The table lists the Debye temperature, density and mean nearest-neighbour distance of 9 crystals of three elements, calculated with SevenNet-0 in SevenNet.

```
crystal    structure  elastic Debye temperature (K)  density (g/cm³)  mean nearest-neighbour distance (Å)
Ti6CN5          C2/m                          836.4             5.27                                 2.12
Si2GeO6           Cm                          799.9             4.58                                 1.82
ZrVN2          P-6m2                          561.6             6.75                                 2.16
HfTiSi4         P2/c                          394.7             6.20                                 2.58
CoRuSi2       P4/mmm                          354.1             7.58                                 2.45
Co2Ru3Mo3        R32                          342.9            10.63                                 2.46
Nb5VNi2        P-4m2                          295.6             8.22                                 2.55
Ca3GeAs        Pm-3m                          247.0             2.64                                 2.99
In2TeSe       P4/mmm                          151.9             6.29                                 3.06
```

- The highest Debye temperature belongs to Ti6CN5, at 836.4 K. The lowest Debye temperature belongs to In2TeSe, at 151.9 K.
- Crystals with a higher Debye temperature tend to have a smaller mean nearest-neighbour distance, though not without exception.
- An exception can be seen in HfTiSi4 and Co2Ru3Mo3. With a Debye temperature of 394.7 K against 342.9 K, HfTiSi4 has the higher Debye temperature, and still its mean nearest-neighbour distance is larger: 2.58 Å against 2.46 Å for Co2Ru3Mo3.